## Band gaps for a set of crystals that contain yttrium

Calculated band gaps are tabulated for 10 crystals that contain yttrium. Calculations were done with r2SCAN+rVV10 in VASP. The crystal structures had been relaxed with a different method, PBEsol, before these calculations. The mean atomic mass is given by the chemical formula alone and was not calculated.

| crystal | structure | mean atomic mass (u) | band gap (eV) |
|---|---|---|---|
| YAl2N3 | Cmc2_1 | 30.82 | 2.689 |
| YSc4Al2InN8 | Pm | 34.35 | 1.150 |
| LaYTi2O6 | P4/mmm | 41.95 | 0.000 |
| Y2ScGaN4 | R3m | 43.56 | 0.947 |
| Y3AlN4 | P3m1 | 43.72 | 1.998 |
| YGa2InN4 | Pmmm | 49.90 | 0.000 |
| YGaIn2N4 | I4/mmm | 55.54 | 0.535 |
| LaYRu6B4 | P6/mmm | 73.12 | 0.000 |
| YCu | CsCl type | 76.23 | 0.000 |
| Y3Sb2P | Immm | 90.20 | 0.000 |

A tendency is seen: as the mean atomic mass rises, the band gap mostly falls. Compare YGaIn2N4 (mean atomic mass 55.54 u, band gap 0.535 eV) with LaYTi2O6 (mean atomic mass 41.95 u, band gap 0.000 eV). YGaIn2N4 has the higher mean atomic mass, yet the larger band gap. The mean band gap is 1.946 eV for the 3 crystals that contain aluminium and 0.212 eV for all others.